The following table gives the lattice parameter a and density for 11 crystals of the Cu3Au type. These values come from PBE calculations carried out in VASP. The column of mean atomic mass is determined by the formula, not by the calculations.

| crystal | a (Å) | density (g/cm³) | mean atomic mass (u) |
|---|---|---|---|
| Sr3Mo | 5.22 | 4.2 | 89.7 |
| Al3W | 3.94 | 7.2 | 66.2 |
| Mn3O | 3.52 | 6.9 | 45.2 |
| CuSb3 | 4.59 | 7.4 | 107.2 |
| LuBe3 | 3.84 | 5.9 | 50.5 |
| MoBi3 | 4.74 | 11.3 | 180.7 |
| Ba3Mo | 5.39 | 5.4 | 127.0 |
| Sn3Br | 4.84 | 6.3 | 109.0 |
| SnH3 | 3.34 | 5.4 | 30.4 |
| BaTa3 | 4.47 | 12.6 | 170.0 |
| SnSe3 | 4.53 | 6.4 | 88.9 |

A larger lattice parameter a is, in most cases, accompanied by a higher mean atomic mass. Sr3Mo departs from this trend. Its lattice parameter a is larger than that of BaTa3 (5.22 Å against 4.47 Å), yet its mean atomic mass is lower (89.7 u against 170.0 u).

Ba3Mo has the largest lattice parameter a in the table, and SnH3 has the smallest lattice parameter a. The lattice parameter a of BaTa3 (4.47 Å) is close to that of SnSe3 (4.53 Å), whereas their mean atomic mass differs clearly, 170.0 u compared with 88.9 u.